Band gap and effective hole mass computed for crystals that contain gallium

The table below lists the band gap and effective hole mass of 17 crystals that contain gallium, calculated with RPBE in GPAW. All structures had been relaxed with PBEsol before these calculations were made.

```
crystal              band gap (eV)  hole mass (mₑ)
ScAl2GaO6 (R3)                 4.9            1.70
Sc2AlGaO6 (P-6m2)              3.3            1.18
Y2AlGaO6 (P-6m2)               3.1            1.20
AlGa2N3 (P6_3mc)               2.7            0.61
LuGa3O6 (Cm)                   2.4            1.07
GaAlN2 (C2)                    2.3            0.48
YAl2Ga4InN8 (Cm)               1.8            2.26
GaInO3 (P6_3/mmc)              1.7            1.57
GaBiO3 (P6_3/mmc)              1.5            1.29
Ga2Se3 (P6_122)                1.3            0.61
AlGaInP3 (P3m1)                1.3            0.26
GaInCdTe4 (I-4)                1.1            0.20
AlGa3In4P8 (P3m1)              1.0            0.28
Ga2InAsP2 (P3m1)               0.9            0.15
ScAlGa4In2Se12 (P1)            0.7            0.82
ScGa3In2N6 (Pm)                0.6            0.59
AlGa2In3As3P3 (Cm)             0.4            0.12
```

As a rule, though not without exception, a crystal with a larger band gap also has a larger effective hole mass. Compare Sc2AlGaO6 and YAl2Ga4InN8: the band gap is 3.3 eV for Sc2AlGaO6 and 1.8 eV for YAl2Ga4InN8, so Sc2AlGaO6 has the larger band gap. Its effective hole mass, however, is smaller: 1.18 mₑ against 2.26 mₑ. Another counterexample follows from the values for AlGa2N3 and GaBiO3. The band gap is 2.7 eV for AlGa2N3 and 1.5 eV for GaBiO3, and the effective hole mass is 0.61 mₑ for AlGa2N3 and 1.29 mₑ for GaBiO3, so AlGa2N3 has the larger band gap but its effective hole mass is smaller. Of all entries, YAl2Ga4InN8 has the largest effective hole mass (2.26 mₑ) and AlGa2In3As3P3 the smallest (0.12 mₑ). The band gaps from RPBE are usually below the measured ones.